The table lists the densities of states near the Fermi level of 10 crystals of space group Pm-3, which we calculate with PBEsol in GPAW. The calculations do not produce the mean atomic mass, which follows from the chemical formula.

```
crystal  mean atomic mass (u)  DOS within 0.2 eV of the Fermi level (states/eV per atom)
AgPtMo6                   110                                                       0.80
Nb6InCd                    98                                                       1.52
CoAgMo6                    93                                                       1.15
Zr6ZnPd                    90                                                       1.30
Nb6InSi                    88                                                       1.28
Ti6AuIr                    85                                                       1.23
Zr6ZnCu                    85                                                       1.08
Nb6AlAs                    82                                                       1.22
Cr6CdGe                    62                                                       0.69
V6NiGe                     55                                                       1.61
```

Of all crystals listed, V6NiGe shows the highest density of states near the Fermi level, at 1.61 states/eV per atom, while Cr6CdGe shows the lowest, at 0.69 states/eV per atom. We find no clear connection between the mean atomic mass and the density of states near the Fermi level of these crystals.